The table lists the net spin moments per atom of 7 crystals that contain gallium, calculated with vdW-DF-cx in VASP. Before these calculations, all structures had been relaxed with PBE. No calculation is needed for the mean atomic mass, which follows from the formula.

| crystal | mean atomic mass (u) | net moment per atom (μB) |
|---|---|---|
| VGaSiC (P3m1) | 40.19 | 0.11 |
| VGaGeC (P3m1) | 51.33 | 0.12 |
| VGaSnC (P3m1) | 62.85 | 0.05 |
| Ga2FeCo (Pmc2_1) | 63.56 | 0.67 |
| AlGa2Fe9 (I4/mmm) | 55.75 | 1.56 |
| Ga2Fe9Si (I4/mmm) | 55.84 | 1.47 |
| Ga2Fe9Ge (I4/mmm) | 59.56 | 1.49 |

No clear relation between the net spin moment per atom and the mean atomic mass is apparent in these data. For VGaSiC 0.11 μB, VGaGeC 0.12 μB, VGaSnC 0.05 μB, where one element moves down its group, the net spin moment per atom rises at some steps and falls at others.

Whether all listed crystals can be made is not established by these calculations. Some are known only on paper.